Below are 16 crystals of space group P4/nmm that contain nitrogen with their Poisson's ratio, elastic constant C44 and lattice parameter c, all computed at the PET-OMAD-S level using UPET.

| crystal | Poisson's ratio | C44 (GPa) | c (Å) |
|---|---|---|---|
| ZrVN | 0.253 | 106.5 | 7.3262 |
| TaVN | 0.260 | 129.5 | 7.3331 |
| VWN | 0.306 | 115.4 | 7.3674 |
| TaMoN | 0.278 | 143.1 | 7.7522 |
| VRuN | 0.281 | 120.1 | 7.7930 |
| TaRuN | 0.282 | 132.0 | 7.9253 |
| TaNbN | 0.320 | 78.4 | 8.0694 |
| HfTiN2 | 0.249 | 106.6 | 8.7557 |
| InAlN2 | 0.233 | 138.2 | 8.7570 |
| GaInN2 | 0.291 | 74.5 | 8.8617 |
| RuWN | 0.321 | 67.5 | 8.8874 |
| HfTaN | 0.325 | 54.9 | 8.9884 |
| ScInN2 | 0.245 | 120.0 | 9.1115 |
| ZrWN | 0.362 | 37.2 | 9.3212 |
| TiV2N | 0.337 | 44.8 | 10.1457 |
| TiTa2N | 0.345 | 77.2 | 11.4692 |

On the whole, entries whose elastic constant C44 is higher show a lower Poisson's ratio. TaRuN runs against this trend: its elastic constant C44 is higher than that of HfTiN2 (132.0 GPa against 106.6 GPa), yet its Poisson's ratio, at 0.282, is higher than the 0.249 of HfTiN2.

The 3 crystals that contain indium have a mean Poisson's ratio of 0.256, the others 0.301. In this set, the Poisson's ratio is highest for ZrWN (0.362) and lowest for InAlN2 (0.233).